The mean nearest-neighbour distance and density of 9 elemental crystals were calculated with SevenNet-l3i5. The program was SevenNet. The results are in the table.

\begin{tabular}{lrrr}
\hline
crystal & structure & mean nearest-neighbour distance (Å) & density (g/cm³) \\
\hline
Ru & hcp & 2.67 & 12.037 \\
Pd & bcc & 2.73 & 11.294 \\
Co & I4/mmm & 2.43 & 8.901 \\
Sb & P4/mmm & 3.11 & 6.731 \\
Nd & P6\_3/mmc & 3.69 & 6.727 \\
La & I4/mmm & 3.65 & 6.141 \\
Mg & fcc & 3.19 & 1.755 \\
Rb & bcc & 5.01 & 1.468 \\
Na & bcc & 3.63 & 1.040 \\
\hline
\end{tabular}

The mean nearest-neighbour distance ranges from 2.43 Å for Co to 5.01 Å for Rb. Crystals with a higher density mostly have a smaller mean nearest-neighbour distance. Not every pair follows the trend. Take Nd and Mg, with a density of 6.727 g/cm³ and 1.755 g/cm³. The mean nearest-neighbour distance values are 3.69 Å and 3.19 Å. So the mean nearest-neighbour distance of Nd is larger, against the trend.